In the table, 17 crystals of three elements appear with their elastic constant C13, density, elastic constant C11 and minimum optical phonon frequency. Each value was calculated with PET-OMAD-S in UPET.

```
crystal,C13 (GPa),density (g/cm³),C11 (GPa),min. optical phonon at Γ (cm⁻¹)
YSc4N5 (I4/mmm),85.19,4.75,397.1,135.21
ZnPdF6 (R-3),34.86,4.83,60.5,131.73
Al4CuRh (I422),77.77,5.11,136.8,130.52
Zr3Mo3Si2 (R32),112.31,7.75,267.2,110.83
BaSrSi4 (I-4m2),25.44,3.99,73.2,109.47
LaIrSi3 (I4mm),89.33,7.81,171.3,102.55
NiPtRu2 (P-6m2),184.10,14.41,448.6,101.48
TaNb2C3 (P-3m1),211.77,10.13,462.1,98.15
Mg2AsH (P4/mmm),16.83,3.23,107.5,98.07
Ga2TeS (R-3m),45.11,5.92,86.9,79.03
InAg6Au (P4/mmm),96.05,11.58,145.8,69.51
BaCu2Se2 (I4/mmm),45.14,6.79,107.0,57.44
Be5CdSe6 (P3m1),34.46,4.71,117.2,35.08
Ba2HfSe4 (I4/mmm),26.52,6.03,108.9,31.66
Hg3SeS2 (P3m1),39.30,7.79,78.5,18.90
Hg5Te4Se (R3m),29.51,7.90,62.4,12.38
ZnSn4Te5 (I4/mmm),13.16,6.67,70.0,-74.41
```

When the crystals were compared by elastic constant C13 and by elastic constant C11, a higher elastic constant C13 was mostly matched by a higher elastic constant C11. Comparing ZnPdF6 with Mg2AsH gave a counterexample. The elastic constant C13 of ZnPdF6, 34.86 GPa, was higher than that of Mg2AsH, 16.83 GPa, whereas its elastic constant C11, 60.5 GPa, was lower than the 107.5 GPa found for Mg2AsH. The comparison of Hg3SeS2 and Ba2HfSe4 gave a further exception. For Hg3SeS2 the elastic constant C13 came out higher, at 39.30 GPa against 26.52 GPa, and the elastic constant C11 came out lower, at 78.5 GPa against 108.9 GPa.

Some phonon frequencies in the table were given with a minus sign. By convention this marked them as imaginary, and an imaginary frequency showed that the structure was not stable in this form.